Crystals that contain oxygen, with calculated band gap and effective electron mass

Below are 15 crystals that contain oxygen. For each, the table gives band gap and effective electron mass as calculated with PBE in CP2K. Geometries were not relaxed here. They were taken from a relaxation with PBEsol. Band gaps here are from PBE, which usually underestimates them.

```
crystal     structure  band gap (eV)  electron mass (mₑ)
In6MoO12          R-3            2.1               0.265
Zn2AlGa3O8       R-3m            2.8               0.266
Mg3CdO4            Pm            1.7               0.293
BaSrZrSnO6       P4mm            2.4               0.309
SrHf2PbO6       Fm-3m            3.2               0.354
Zr2HfSnO8        Pmm2            2.6               0.454
La2ScGaO6       Fm-3m            3.0               0.463
LaYGe2O7           C2            4.0               0.463
BaSrZr2O6        Pmm2            3.2               0.559
BaSrTiSnO6       P4mm            1.9               0.673
SrTiSnPbO6       P4mm            1.8               0.722
Zr3HfO8         P-42m            4.2               0.812
ZrTi2Pb3O9       P4mm            1.5               0.824
SnSiO3            R-3            1.8               0.838
Y3ScO6           P3m1            3.7               1.216
```

The largest band gap is that of Zr3HfO8, at 4.2 eV. The smallest band gap is that of ZrTi2Pb3O9, at 1.5 eV. In this table, effective electron mass and band gap show no clear relation.